Crystals of space group P6_3/mmc: density and volume per atom

The density and volume per atom tabulated here were calculated for 13 crystals of space group P6_3/mmc. The calculations used LDA and were run in VASP. The mean atomic mass listed here requires no calculation beyond averaging the atomic masses in the formula.

```
crystal  density (g/cm³)  volume per atom (Å³)  mean atomic mass (u)
Al                   2.8                  15.9                  27.0
CaO                  3.0                  15.6                  28.0
Na3Bi                4.0                  28.8                  69.5
MnO2                 4.4                  11.0                  29.0
Y                    4.9                  29.9                  88.9
ZrP                  5.7                  17.8                  61.1
SnO                  6.1                  18.2                  67.4
TiAs                 6.2                  16.4                  61.4
Ti3Sn                6.5                  16.8                  65.6
GaSn3                7.4                  23.8                 106.5
Cr3Co                8.4                  10.6                  53.7
Pd                  12.4                  14.2                 106.4
Hf                  14.2                  20.9                 178.5
```

Of the crystals listed, Hf has the highest density, at 14.2 g/cm³, and Al the lowest density, at 2.8 g/cm³. Crystals with a higher density tend, on the whole, to have a higher mean atomic mass as well. One departure from the trend involves Cr3Co and Y. The density is 8.4 g/cm³ for Cr3Co and 4.9 g/cm³ for Y, whereas the mean atomic mass is 53.7 u and 88.9 u respectively, so the mean atomic mass of Cr3Co is lower despite its higher density. Although its atoms are heavier, Y is the less dense of the two because they take up more room, 29.9 Å³ per atom against 10.6 Å³ for Cr3Co. Another exception is found in ZrP and Na3Bi. Although ZrP has the higher density, at 5.7 g/cm³ compared with 4.0 g/cm³, its mean atomic mass is lower, being 61.1 u against 69.5 u for Na3Bi. Volume per atom decides the comparison here. At 28.8 Å³ for Na3Bi and 17.8 Å³ for ZrP, it more than offsets the heavier atoms of Na3Bi, which is why Na3Bi is less dense.